### Crystals of space group P2/m: density, longitudinal speed of sound and bulk modulus

The following table gathers 18 crystals of space group P2/m, together with their density, longitudinal speed of sound and bulk modulus as calculated at the PET-MAD-S 1.6 level in UPET.

\begin{tabular}{lrrr}
\hline
crystal & density (g/cm³) & longitudinal speed of sound (km/s) & bulk modulus (GPa) \\
\hline
CuAu3Sn4 & 10.70 & 3.21 & 81 \\
CaCuAuSn2 & 7.81 & 3.50 & 68 \\
In3SbAs2 & 6.89 & 3.79 & 59 \\
TaNbRe2 & 16.65 & 4.17 & 184 \\
TaW3 & 18.56 & 4.35 & 211 \\
LaLuF6 & 5.65 & 4.44 & 74 \\
ReW3 & 19.63 & 4.46 & 243 \\
AgW3 & 16.88 & 4.64 & 228 \\
BaSrSi4 & 3.81 & 4.99 & 51 \\
Hf2TiN2 & 11.04 & 5.49 & 185 \\
Hf3Mo3CN5 & 11.41 & 5.64 & 251 \\
Hf3Ti3CN5 & 9.76 & 6.70 & 237 \\
TaMo3N4 & 10.67 & 6.86 & 283 \\
Y5InN6 & 6.19 & 6.87 & 156 \\
ZrWMo2N4 & 10.27 & 7.12 & 289 \\
NbMo3N4 & 8.88 & 7.64 & 288 \\
VMo3N4 & 8.44 & 7.85 & 286 \\
ZrTi2MoC4 & 6.32 & 8.60 & 254 \\
\hline
\end{tabular}

On the whole, the longitudinal speed of sound rises along with the bulk modulus: where the bulk modulus is higher, the longitudinal speed of sound is usually higher too. You can see an exception in ReW3 and Y5InN6: ReW3 has the higher bulk modulus of the two, 243 GPa compared with 156 GPa, and still its longitudinal speed of sound (4.46 km/s) is lower than that of Y5InN6 (6.87 km/s). In bulk modulus, Hf3Mo3CN5 and ZrTi2MoC4 hardly differ (251 GPa against 254 GPa). In longitudinal speed of sound, however, they do: 5.64 km/s for Hf3Mo3CN5, 8.60 km/s for ZrTi2MoC4.